**Table of shear modulus and transverse speed of sound for crystals that contain germanium**

This entry collects 17 crystals that contain germanium. For each one I list the shear modulus and transverse speed of sound, calculated in UPET 0.3.1 at the PET-OMAD-S level.

```
crystal       structure  shear modulus (GPa)  transverse speed of sound (km/s)
CsRbGeI5Br         Imm2                  4.3                              0.94
Ba3Ge7Pb2          C2/m                 18.9                              1.64
SrLi2GeS4         I-42m                 21.5                              2.64
GePbTeSe            R3m                 22.7                              1.75
Ge6Sn2TeSe7          Pm                 23.7                              2.00
ZrSi2Ge2C            Cm                 26.3                              2.35
GePb4C3            Amm2                 30.0                              1.82
Si3GeSn2           Imm2                 31.3                              2.67
Ge3Te2S          I4/mmm                 34.0                              2.40
Sc2GeS4            Cccm                 42.0                              3.49
Si2Ge3C              Cm                 44.5                              3.26
Si6GeSn2PbC6         Pm                 46.6                              2.97
Si11Ge             Pmm2                 49.5                              4.36
Be2GeSnP4           I-4                 50.0                              3.65
RuWGe2          Heusler                 57.4                              2.15
HfSi2Ge2SnN8         P1                 80.2                              3.59
Si3GeO8            Immm                185.2                              6.22
```

Crystals with a higher transverse speed of sound mostly have a higher shear modulus as well, though not in every case. Compare Sc2GeS4 and RuWGe2. The transverse speed of sound of Sc2GeS4 is higher (3.49 km/s against 2.15 km/s), and still its shear modulus is lower (42.0 GPa against 57.4 GPa). The 7 crystals that contain silicon have a mean shear modulus of 66.2 GPa, the others one of 30.4 GPa. Si3GeO8 has the highest shear modulus in the table (185.2 GPa), and CsRbGeI5Br has the lowest shear modulus (4.3 GPa).